Calculations with r2SCAN in the unnamed plane-wave code gave the volume per atom, lattice parameter b, maximum zone-centre phonon frequency without LO shift and lattice parameter c of 15 crystals of space group P1, which are listed in the table.

```
crystal,volume per atom (Å³),b (Å),"max. phonon at Γ, no LO shift (cm⁻¹)",c (Å)
AlGaCu2SeS3,19.23,5.38,432.14,6.524
Si2GeSnO8,15.15,5.02,1151.80,7.236
Ge3Se4O2,23.27,6.02,793.75,6.756
ZnAu2GeTe2Se2,27.54,6.58,258.31,6.681
ScGaSiGeO7,11.26,5.18,1075.37,5.306
ZnCu2GeTe2Se2,24.39,5.81,238.22,7.058
Si2GeN4,11.06,7.88,1023.03,7.914
ZnAg2GeTe2Se2,27.57,6.18,247.68,7.149
Si9Ge3N16,10.91,7.86,1032.94,7.877
ScAlCu2SeS3,20.31,5.46,431.63,6.677
AlTlCu2SeS3,21.02,5.52,411.75,6.742
Li2ZnGeTe2Se2,26.52,6.14,357.16,6.998
AlInCu2SeS3,20.51,5.48,421.55,6.693
Na2H6SeSO10,11.08,5.58,3635.71,8.050
Ag2H6SeSO10,11.63,5.65,3490.13,8.070
```

Of all entries, Na2H6SeSO10 gave the highest maximum zone-centre phonon frequency without LO shift (3635.71 cm⁻¹) and ZnCu2GeTe2Se2 the lowest (238.22 cm⁻¹). Crystals with a larger volume per atom mostly had a lower maximum zone-centre phonon frequency without LO shift.

An exception appeared between Si2GeSnO8 and Si2GeN4. The volume per atom was 15.15 Å³ for Si2GeSnO8 and 11.06 Å³ for Si2GeN4, but the maximum zone-centre phonon frequency without LO shift was 1151.80 cm⁻¹ and 1023.03 cm⁻¹, so the maximum zone-centre phonon frequency without LO shift of Si2GeSnO8 was higher. Averaged over the 5 crystals that contain oxygen, the maximum zone-centre phonon frequency without LO shift was 2029.35 cm⁻¹, against 485.44 cm⁻¹ for the rest. The volume per atom hardly differed between Si2GeN4 (11.06 Å³) and Na2H6SeSO10 (11.08 Å³), while the maximum zone-centre phonon frequency without LO shift did: 1023.03 cm⁻¹ against 3635.71 cm⁻¹. Down one group of the periodic table, the maximum zone-centre phonon frequency without LO shift rose steadily: ZnCu2GeTe2Se2 238.22 cm⁻¹, ZnAg2GeTe2Se2 247.68 cm⁻¹, ZnAu2GeTe2Se2 258.31 cm⁻¹.